### Data on minimum optical phonon frequency, longitudinal speed of sound, Young's modulus and Poisson's ratio for crystals of space group P-6m2

This table gives the minimum optical phonon frequency, longitudinal speed of sound, Young's modulus and Poisson's ratio of 11 crystals of space group P-6m2. Every value was computed with PBEsol using CP2K.

| crystal | min. optical phonon at Γ (cm⁻¹) | longitudinal speed of sound (km/s) | Young's modulus (GPa) | Poisson's ratio |
|---|---|---|---|---|
| In3IBr2 | 42.41 | 2.2 | 12 | 0.39 |
| Tl3IBr2 | 29.11 | 2.0 | 15 | 0.37 |
| K3IBr2 | 43.86 | 2.8 | 17 | 0.29 |
| SrAlSn | -58.43 | 4.1 | 62 | 0.24 |
| CaScGeH | 90.73 | 5.2 | 68 | 0.30 |
| LaScO3 | 105.51 | 6.3 | 100 | 0.36 |
| LaLuO3 | 54.88 | 5.2 | 108 | 0.34 |
| W2SiGe | 142.96 | 5.4 | 286 | 0.28 |
| RhRu3 | 131.50 | 6.8 | 473 | 0.26 |
| TiMo2N3 | 156.26 | 8.9 | 532 | 0.24 |
| TaNbN2 | 146.72 | 7.3 | 539 | 0.24 |

Sorting by minimum optical phonon frequency shows a tendency: the higher the minimum optical phonon frequency, the higher the longitudinal speed of sound, with some departures. For In3IBr2 (minimum optical phonon frequency 42.41 cm⁻¹, longitudinal speed of sound 2.2 km/s) and SrAlSn (minimum optical phonon frequency -58.43 cm⁻¹, longitudinal speed of sound 4.1 km/s), the tendency fails: the higher minimum optical phonon frequency belongs to In3IBr2, yet its longitudinal speed of sound is lower. TiMo2N3 has the highest minimum optical phonon frequency in the table, at 156.26 cm⁻¹, and SrAlSn the lowest, at -58.43 cm⁻¹.

In this table, a negative frequency stands for an imaginary one. Any such value shows the structure to be unstable as given.